This table contains 9 crystals of space group R-3c. For each, the minimum direct gap, density, volume per atom and effective electron mass were calculated with r2SCAN in VASP 6.6.1.

\begin{tabular}{lrrrr}
\hline
crystal & minimum direct gap (eV) & density (g/cm³) & volume per atom (Å³) & electron mass (mₑ) \\
\hline
NaNO3 & 3.849 & 2.345 & 12.0 & 2.6 \\
Ca4PdO6 & 2.194 & 4.300 & 12.7 & 1.7 \\
MnCO3 & 3.445 & 3.739 & 10.2 & 1.4 \\
Li2Ta4O11 & 4.077 & 7.397 & 12.1 & 1.2 \\
LiBiO3 & 1.104 & 7.280 & 12.0 & 0.6 \\
InF3 & 5.108 & 4.884 & 14.6 & 0.5 \\
LuBO3 & 6.084 & 6.847 & 11.3 & 0.5 \\
Lu2O3 & 4.582 & 9.628 & 13.7 & 0.4 \\
LuInO3 & 1.908 & 8.055 & 13.9 & 0.3 \\
\hline
\end{tabular}

Of all entries, Lu2O3 has the highest density (9.628 g/cm³) and NaNO3 the lowest density (2.345 g/cm³). Ordering the crystals by density shows that the effective electron mass is generally smaller where the density is higher. Li2Ta4O11 and InF3 depart from this tendency. The density of Li2Ta4O11 is higher (7.397 g/cm³ against 4.884 g/cm³), but its effective electron mass is larger (1.2 mₑ against 0.5 mₑ). Splitting the table gives 3 crystals that contain lutetium, with a mean density of 8.177 g/cm³. The other crystals average 4.991 g/cm³.